# Worked example: transverse speed of sound and minimum optical phonon frequency of crystals that contain sulfur

For this exercise we calculated the transverse speed of sound and minimum optical phonon frequency of 10 crystals that contain sulfur with MACE-MPA-0+D3(BJ), using MACE, and collected the results in the table.

| crystal | transverse speed of sound (km/s) | min. optical phonon at Γ (cm⁻¹) |
|---|---|---|
| ZrSiS (P4/nmm) | 4.683 | 145 |
| SrCa2S3 (P-3m1) | 3.577 | 104 |
| Mg2SO4 (P2/c) | 3.277 | 98 |
| Cs2MgS2O6 (R-3m) | 2.382 | 86 |
| AlInS3 (R32) | 2.820 | 83 |
| Al2SeS2 (Imm2) | 2.870 | 60 |
| AlGaP2S8 (C2) | 2.617 | 51 |
| B2S3 (P3_121) | 2.976 | 51 |
| In2SeS (Pmn2_1) | 1.775 | 37 |
| Zn3Cd5S8 (Cm) | 2.027 | 33 |

- Compare the transverse speed of sound with the minimum optical phonon frequency: where one is higher, the other is usually higher too.
- The tendency does not hold for B2S3 and Cs2MgS2O6. The transverse speed of sound of B2S3 is higher, 2.976 km/s against 2.382 km/s, but its minimum optical phonon frequency, 51 cm⁻¹, is lower than that of Cs2MgS2O6, 86 cm⁻¹.
- Of the crystals in the table, ZrSiS has the highest transverse speed of sound, 4.683 km/s, and In2SeS has the lowest, 1.775 km/s.